# Results for point defects in crystals that contain arsenic: maximum gap near the Fermi level and distance to the site's neighbours

In the table that follows, 6 point defects in crystals that contain arsenic are listed together with their maximum gap near the Fermi level and distance to the site's neighbours. These values were not measured but calculated, with PBE in GPAW 26.7.0.

| crystal | crystal structure | defect | max. gap near the Fermi level (eV) | mean distance to neighbours (Å) |
|---|---|---|---|---|
| B6As | R-3m | 4.17% C | 2.465 | 1.7931 |
| LiBeAs | P4/nmm | Se-doped, cell of 24 atoms | 0.905 | 2.4703 |
| AlAs | wurtzite | 12.5% Si | 0.651 | 2.4750 |
| Al2AsP | P3m1 | Ge-doped, +1.2% biaxial strain in the (0001) plane, cell of 36 atoms | 1.606 | 2.4768 |
| AlGa2As3 | I-4m2 | Mg-doped, cell of 30 atoms | 0.567 | 2.5859 |
| NaMnAs | P4/nmm | Mg-doped, cell of 24 atoms | 0.386 | 2.6375 |

Of all the crystals listed, Mg-doped NaMnAs had the largest distance to the site's neighbours and B6As with 4.17% C the smallest. In most cases, a crystal with a larger maximum gap near the Fermi level than another had a smaller distance to the site's neighbours. One exception was Ge-doped Al2AsP: its maximum gap near the Fermi level was larger than that of Se-doped LiBeAs (1.606 eV against 0.905 eV), yet its distance to the site's neighbours, 2.4768 Å, was larger than the 2.4703 Å of Se-doped LiBeAs.